This table holds calculated minimum direct gaps for 10 crystals that contain titanium. The method is rSCAN, and the program is VASP 6.6.1. The geometries come from an earlier relaxation with PBE, not from the method used for the values. Mean atomic mass comes straight from the formula, not from the calculations.

```
crystal       structure  mean atomic mass (u)  minimum direct gap (eV)
ZrHfTiGeO8          I-4                 43.18                     3.83
HfTiO4               Pc                 48.39                     3.73
BaSr2Ti2SnO9       P3m1                 44.73                     2.88
ZrTiPb2O6        P4/mmm                 64.95                     2.69
Ba2ZrTiO6          Amm2                 50.97                     2.68
ZrHf2TiO8          Pmm2                 52.01                     2.66
BaSrTi2O6        P4/mmm                 41.67                     2.35
BaSrTi2O6          I4mm                 41.67                     2.15
TiSiO4             Cmmm                 23.32                     1.45
Ti2Pt2SiGe          R3m                 97.77                     1.41
```

- The minimum direct gap ranges from 1.41 eV for Ti2Pt2SiGe up to 3.83 eV for ZrHfTiGeO8.
- In this table the mean atomic mass and the minimum direct gap show no clear relation.
- The 3 crystals that contain hafnium have a mean minimum direct gap of 3.41 eV. The others average 2.23 eV.